Table of mean nearest-neighbour distance and surface energy for films that contain cobalt

Listed below are 9 films that contain cobalt with their mean nearest-neighbour distance and surface energy. All values were calculated with EAM in LAMMPS.

```
crystal        crystal structure   film  mean nearest-neighbour distance (Å)  surface energy (J/m²)
CoNi2Pt2(010)               Imm2  7.2 Å                               2.5119                   2.36
CoNi2Pd2(110)               I4mm  3.7 Å                               2.5029                   1.76
FeCoPt(11-20)               P3m1  5.3 Å                               2.4938                   2.54
Co4Pd(010)                  Immm  5.3 Å                               2.5067                   1.97
Ta2CoMo(110)             Heusler  6.6 Å                               2.6625                   2.04
Co3NiCu2(100)               C2/m  6.2 Å                               2.4826                   1.75
CoNiPd(110)                 I4mm  5.5 Å                               2.5005                   1.76
AlCoAgPt(110)              F-43m  8.6 Å                               2.5755                   1.00
Co2CuPt(110)                Pmmm  4.2 Å                               2.5227                   2.25
```

When the crystals are compared by mean nearest-neighbour distance and by surface energy, no clear connection between the two is found. For FeCoPt(11-20) and CoNiPd(110), the mean nearest-neighbour distance is nearly the same, 2.4938 Å against 2.5005 Å. Their surface energies, however, are clearly different, 2.54 J/m² against 1.76 J/m².